# Calculated mean nearest-neighbour distance and maximum atomic spin moment of films with (001) faces that contain oxygen

In the table, calculated values of the mean nearest-neighbour distance and maximum atomic spin moment are given for 11 films with (001) faces that contain oxygen. The calculations were performed with Quantum ESPRESSO at the PBE level.

| crystal | crystal structure | film | mean nearest-neighbour distance (Å) | max. spin moment of an atom (μB) |
|---|---|---|---|---|
| Sr3Mn2O5(001) | – | 13 Å, Mn at the surface | 2.2882 | 4.067 |
| Fe2NiO3(001) | I4/mmm | 13.0 Å | 2.0829 | 3.434 |
| V3Mn2O10(001) | – | 7 Å, Mn at the surface | 1.8527 | 3.146 |
| TiFe2O5(001) | Cmcm | 5.1 Å | 1.8382 | 2.669 |
| MnO2(001) | rutile | 5.8 Å | 1.7851 | 2.452 |
| Ba2RuO4(001) | I4/mmm | 6.8 Å | 2.2492 | 1.017 |
| VO2(001) | P4_2/mnm | 7.1 Å | 1.8316 | 0.740 |
| Zr3VO8(001) | Immm | 6.8 Å | 1.9550 | 0.692 |
| Sr2VO4(001) | I4/mmm | 19.2 Å | 2.1197 | 0.667 |
| TiNbO4(001) | P2_1/c | 10.2 Å | 1.9134 | 0.435 |
| Ti3Se2O4(001) | – | 9 Å, Se at the surface | 1.9727 | 0.340 |

Within this table, the mean nearest-neighbour distance shows no recognisable trend with the maximum atomic spin moment. Averaged over the 3 crystals that contain manganese, the maximum atomic spin moment is 3.222 μB. For the remaining crystals, the average is 1.249 μB. Among the crystals listed, the maximum atomic spin moment is largest for Sr3Mn2O5(001), at 4.067 μB, and smallest for Ti3Se2O4(001), at 0.340 μB.